Crystals of space group P-3m1 that contain silver: shear modulus, bulk modulus and band gap

The table lists shear modulus, bulk modulus and band gap for 11 crystals of space group P-3m1 that contain silver. We compute every value with PBEsol, running GPAW 26.7.0.

```
crystal   shear modulus (GPa)  bulk modulus (GPa)  band gap (eV)
LiMg2Ag3                 25.1                65.4          0.000
CdAg2S2                  10.7                82.4          0.000
Li2MgAg3                 16.9                57.4          0.000
InAg2Au                  23.4               104.7          0.000
AlCu2Ag                  43.8               129.0          0.000
CrAgS2                   16.4                99.3          0.226
CaAg2S2                  30.1                71.2          0.753
BaAg2S2                  18.4                62.3          0.790
K2AgBr3                   6.6                24.2          2.383
K2AgI3                    5.0                19.9          2.413
KAgCl2                    6.4                33.9          2.498
```

If we scan the shear modulus column, AlCu2Ag comes out on top and K2AgI3 ends up at the bottom. Bulk modulus and shear modulus tend to move together here: a higher bulk modulus usually comes with a higher shear modulus.

Not every pair follows it. CdAg2S2 has a bulk modulus of 82.4 GPa and BaAg2S2 one of 62.3 GPa, but the shear modulus of CdAg2S2 is 10.7 GPa, which is lower than the 18.4 GPa of BaAg2S2. We get a mean shear modulus of 6.0 GPa for the 3 crystals that contain potassium and 23.1 GPa for all the others.